**Crystals that contain lithium: elastic constant C12, longitudinal speed of sound and elastic constant C13**

We calculated elastic constant C12, longitudinal speed of sound and elastic constant C13 for 11 crystals that contain lithium. All values come from MACE-MPA-0 calculations carried out in MACE.

| crystal | C12 (GPa) | longitudinal speed of sound (km/s) | C13 (GPa) |
|---|---|---|---|
| LiCuOs2O6 (R32) | 183.83 | 5.64 | 158 |
| LiPt8 (I4/mmm) | 150.05 | 4.05 | 186 |
| Li2VBiO6 (P4/m) | 117.50 | 6.10 | 47 |
| LiAlO2 (R-3m) | 108.31 | 9.54 | 36 |
| Li2ZrN2 (P-3m1) | 76.50 | 8.26 | 66 |
| Li6CdO4 (P4_2/nmc) | 73.39 | 6.52 | 39 |
| RbLi6BiO6 (R-3m) | 61.87 | 5.98 | 42 |
| Li4HgRh2Pb (R3m) | 50.37 | 3.30 | 39 |
| Li2Ag (R3m) | 32.74 | 3.33 | 14 |
| KLi2Ta2Nb2AgO12 (R3) | 27.01 | 4.41 | 37 |
| LiMgH2 (P4/mmm) | 24.47 | 7.37 | 16 |

In longitudinal speed of sound, the table spans from Li4HgRh2Pb, at 3.30 km/s, up to LiAlO2, at 9.54 km/s. Knowing the elastic constant C12 of a crystal in this set says little about its longitudinal speed of sound.